For 9 crystals of four elements, the table shows minimum direct gaps. These are results of HSE06 calculations run in VASP. The structures used here were relaxed in advance at the PBE level. Unlike the other columns, mean atomic mass follows from the formula alone.

```
crystal,mean atomic mass (u),minimum direct gap (eV)
ZrHfSi2O8 (I-4),38,6.255
ZrHf2TiO8 (P-4m2),52,3.736
ScAl2InN4 (P-42m),34,3.615
KYTeS (R3m),72,2.997
LuInCu2O4 (P-3m1),60,2.690
Zn3CdSe2S2 (P3m1),66,2.275
ZrSiGe4N8 (C2/m),37,2.015
Ba2ZnSO6 (Fm-3m),47,1.172
Sr2Ge2As3Cl3 (Cm),65,0.420
```

Of the crystals listed, ZrHfSi2O8 has the largest minimum direct gap (6.255 eV). The smallest belongs to Sr2Ge2As3Cl3 (0.420 eV). No clear pattern links the minimum direct gap to the mean atomic mass among these crystals. The 3 crystals that contain zirconium have a mean minimum direct gap of 4.002 eV. The others average 2.195 eV.